A comparison of surface energy and mean nearest-neighbour distance across films that contain zinc

Using MACE-MPA-0 in MACE, I worked out the surface energy and mean nearest-neighbour distance for 14 films that contain zinc, and these calculated values make up the table below.

```
crystal,crystal structure,film,surface energy (J/m²),mean nearest-neighbour distance (Å)
ZrHfZn2(110),P4mm,4.3 Å,1.316,2.80
Mn3Zn2Al(110),P4/mmm,3.9 Å,1.635,2.63
Zn2Ag(10-10),P6_3/mmc,8.8 Å,0.725,2.63
Zn3Cd2Te3Se2(11-20),R3m,8.7 Å,0.167,2.59
ZnCu(11-20),R-3m,6.6 Å,1.132,2.55
ZnIn2Se4(101),I-42m,10.5 Å,0.385,2.51
Zn2GaNi3(110),P4/mmm,3.9 Å,1.361,2.47
MgZn2P2(11-20),P-3m1,7.8 Å,0.685,2.46
MgZnSeS(11-20),P3m1,16.1 Å,0.294,2.42
ZnS(110),zinc blende,7.6 Å,0.439,2.31
ZnP2(100),Pna2_1,13.8 Å,0.578,2.25
ZnSnN2(11-20),P-6m2,7.3 Å,1.015,2.09
MgZn2O3(010),Imm2,19.4 Å,0.944,1.97
TiZnO3(010),Pna2_1,5.1 Å,0.928,1.88
```

Mn3Zn2Al(110) comes out with the highest surface energy in the table, 1.635 J/m², whilst Zn3Cd2Te3Se2(11-20) has the lowest surface energy, 0.167 J/m². For these crystals, the surface energy and the mean nearest-neighbour distance seem to vary independently of each other. If the table is split into the 3 crystals that contain selenium and the remainder, the mean surface energy is 0.282 J/m² for the first group and 0.978 J/m² for the second.